Comparing formation energy and volume per atom among crystals that contain tin

Here we look at 15 crystals that contain tin. Their formation energy and volume per atom, as listed below, are results of calculations with PET-OMat-S+D3(BJ), performed in UPET. Unlike the other columns, the mean atomic mass does not come from the calculations but from the formula of each crystal.

| crystal | formation energy (eV/atom) | volume per atom (Å³) | mean atomic mass (u) |
|---|---|---|---|
| ZnSnSe2 (R3m) | -0.3994 | 26.856 | 85.5 |
| TiSn2Se3S3 (P3m1) | -0.6873 | 22.747 | 68.7 |
| SiGeSn2C2N8 (Pm) | 0.2326 | 11.151 | 33.9 |
| Cs6ZnSnS6 (Cm) | -1.1491 | 36.058 | 83.9 |
| Si3SnC4 (P-43m) | 0.0342 | 11.533 | 31.4 |
| Si3GeSn2N8 (Pm) | -0.5271 | 12.504 | 36.2 |
| Mg4SiGeSn2N8 (P1) | -0.7261 | 12.554 | 34.2 |
| MgSn2Br6 (P-31m) | -1.2309 | 31.076 | 82.3 |
| ZrSnSe2S2 (P3m1) | -0.9738 | 23.768 | 72.0 |
| TiSn2S6 (C2/m) | -0.7788 | 21.285 | 53.1 |
| Rb2CaSnIBr5 (Pmmm) | -1.7420 | 39.142 | 85.6 |
| Mg3Si2SnN6 (P31m) | -0.8483 | 11.696 | 27.7 |
| V2Sn2SeS7 (P3m1) | -0.6392 | 20.101 | 53.6 |
| GeSnSe2S2 (Pm) | -0.3225 | 22.615 | 68.9 |
| TiSnS4 (Imma) | -0.9062 | 21.032 | 49.1 |

In most cases, a crystal whose formation energy is higher has a volume per atom that is smaller. Not every crystal fits this picture. For ZnSnSe2 the formation energy is -0.3994 eV/atom, which is higher than the -0.8483 eV/atom of Mg3Si2SnN6, but for Mg3Si2SnN6 the volume per atom is 11.696 Å³, and that of ZnSnSe2, 26.856 Å³, is larger.

Whether all of these crystals can be made is a question that calculations of this kind do not answer. Some of them exist only on paper.